# Lattice parameter a and band gap of crystals of space group R-3m that contain bismuth

The table lists lattice parameter a and band gap for 7 crystals of space group R-3m that contain bismuth, calculated with PW91 in SIESTA.

\begin{tabular}{lrr}
\hline
crystal & a (Å) & band gap (eV) \\
\hline
NaBiSe2 & 4.2517 & 1.1 \\
KBiTe2 & 4.5946 & 1.1 \\
TlBiTe2 & 4.5948 & 0.5 \\
LiBiTe2 & 4.4233 & 1.1 \\
NaBiTe2 & 4.5140 & 1.1 \\
TlBiSe2 & 4.3398 & 0.3 \\
Bi & 4.5870 & 0.0 \\
\hline
\end{tabular}

The lattice parameter a is largest for TlBiTe2 (4.5948 Å) and smallest for NaBiSe2 (4.2517 Å). Here the lattice parameter a says little about the band gap. Along LiBiTe2 4.4233 Å, NaBiTe2 4.5140 Å, KBiTe2 4.5946 Å, where one element descends its group, the lattice parameter a rises steadily. KBiTe2 and TlBiTe2 have nearly the same lattice parameter a (4.5946 Å and 4.5948 Å) but a clearly different band gap (1.1 eV and 0.5 eV). For the 4 crystals that contain tellurium, the lattice parameter a averages 4.5317 Å. The remaining crystals average 4.3928 Å.